### Point defects in crystals that contain titanium: defect formation energy, density of states near the Fermi level and outward shift of the neighbours

We calculated the defect formation energy, density of states near the Fermi level and outward shift of the neighbours of 10 point defects in crystals that contain titanium with rev-vdW-DF2, using VASP, and list them in the table.

| crystal | crystal structure | defect | defect formation energy (eV) | DOS within 0.4 eV of the Fermi level (states/eV per atom) | mean outward shift of neighbours (Å) |
|---|---|---|---|---|---|
| HfTiSe2S2 | P2/m | Se-on-S antisite, cell of 24 atoms | 0.49 | 0.2 | 0.038 |
| Hf2TiSe6 | C2/m | Ti-on-Hf antisite, cell of 27 atoms | 0.65 | 0.3 | -0.073 |
| TiPtSe2S2 | P-3m1 | Pt-on-Ti antisite, cell of 24 atoms | 3.47 | 0.4 | -0.016 |
| TiWMo2Te8 | P3m1 | Te vacancy (site 8 of 8), cell of 35 atoms | 2.51 | 0.4 | 0.476 |
| TiMoTe2S2 | P-6m2 | S vacancy, cell of 23 atoms | 1.32 | 0.5 | 0.296 |
| TiWSe2S2 | P-6m2 | S-on-W antisite, cell of 24 atoms | 3.98 | 0.5 | 0.065 |
| TiMoS4 | P-6m2 | Mo-on-S antisite (next to 3 Mo), cell of 24 atoms | 3.76 | 0.5 | -0.160 |
| ZrTiSe2S2 | P-3m1 | Zr vacancy, cell of 23 atoms | 6.63 | 0.5 | -0.056 |
| TiTa2MoS8 | Pmm2 | Ta vacancy (site 2 of 2), cell of 23 atoms | 5.43 | 0.6 | 0.045 |
| Ti2SeSO | P-6m2 | S vacancy (6-fold site), cell of 29 atoms | 4.52 | 0.7 | 0.053 |

Of the crystals in the table, the Zr vacancy in ZrTiSe2S2 has the highest defect formation energy, at 6.63 eV, while the Se-on-S antisite in HfTiSe2S2 has the lowest, at 0.49 eV. On the whole, the density of states near the Fermi level is higher where the defect formation energy is higher, although the rule is not strict. Not every pair fits, however. Compared with the S vacancy in TiMoTe2S2, the Pt-on-Ti antisite in TiPtSe2S2 has the higher defect formation energy, 3.47 eV against 1.32 eV, and still its density of states near the Fermi level of 0.4 states/eV per atom is lower than the 0.5 states/eV per atom of the S vacancy in TiMoTe2S2. We treat the defects as neutral, and their energies are taken relative to the pure elements with which atoms are exchanged.